Using ABINIT with PBEsol, we computed the surface energy and band gap for a set of 10 films with (010) faces, listed in the table that follows.

| crystal | crystal structure | film | surface energy (J/m²) | band gap (eV) |
|---|---|---|---|---|
| ZrSi(010) | Cmcm | 19.8 Å | 2.2 | 0.00 |
| CaH2(010) | Pnma | 5.3 Å | 0.8 | 3.16 |
| PdPt5Ge3(010) | Amm2 | 11.6 Å | 1.6 | 0.00 |
| PtTeSe(010) | P2_1/m | 3.9 Å | 0.7 | 0.00 |
| SrSnO2(010) | P2_1/m | 4.4 Å | 0.3 | 2.11 |
| YSc2In2N5(010) | Immm | 9.3 Å | 1.0 | 1.38 |
| WMo(010) | Cmme | 8.9 Å | 3.3 | 0.00 |
| AlGa5P6(010) | Cm | 5.8 Å | 0.9 | 0.30 |
| Hf2TiC3(010) | Immm | 4.5 Å | 2.0 | 0.00 |
| TiPtSi(010) | Pnma | 5.7 Å | 2.5 | 0.00 |

As a rule, though not without exceptions, a crystal with a higher surface energy in this table has a smaller band gap. An exception to this trend shows up with YSc2In2N5(010) and PtTeSe(010). Although YSc2In2N5(010) has the higher surface energy of the two (1.0 J/m² against 0.7 J/m²), its band gap is larger, at 1.38 eV against 0.00 eV.